### Table of product of resistivity and mean free path, lattice parameter a, density and Drude plasma energy for crystals with the fluorite structure

Calculations with PBEsol, performed in VASP 6.6.1, provide the product of resistivity and mean free path, lattice parameter a, density and Drude plasma energy of the 8 crystals with the fluorite structure tabulated below.

```
crystal,resistivity × mean free path (×10⁻¹⁶ Ω m²),a (Å),density (g/cm³),Drude plasma energy (eV)
ZrBr2,12.9,6.597,5.809,2.71
LuN2,4.9,5.303,9.038,7.11
NiSi2,12.8,5.390,4.871,5.55
ZrCl2,11.7,6.220,4.475,2.68
LuI2,17.0,7.329,7.235,3.86
ScBr2,13.7,6.670,4.584,2.48
LaH2,16.8,5.592,5.354,3.95
AuSn2,8.7,6.678,9.689,7.77
```

Among the entries, AuSn2 has the highest density, at 9.689 g/cm³, and ZrCl2 has the lowest density, at 4.475 g/cm³. Ordering the crystals by density shows that the Drude plasma energy mostly follows. Those with a higher density usually have a higher Drude plasma energy. A counterexample is provided by ZrBr2 and NiSi2. The former has the higher density, 5.809 g/cm³ as opposed to 4.871 g/cm³, but the lower Drude plasma energy, 2.71 eV as opposed to 5.55 eV.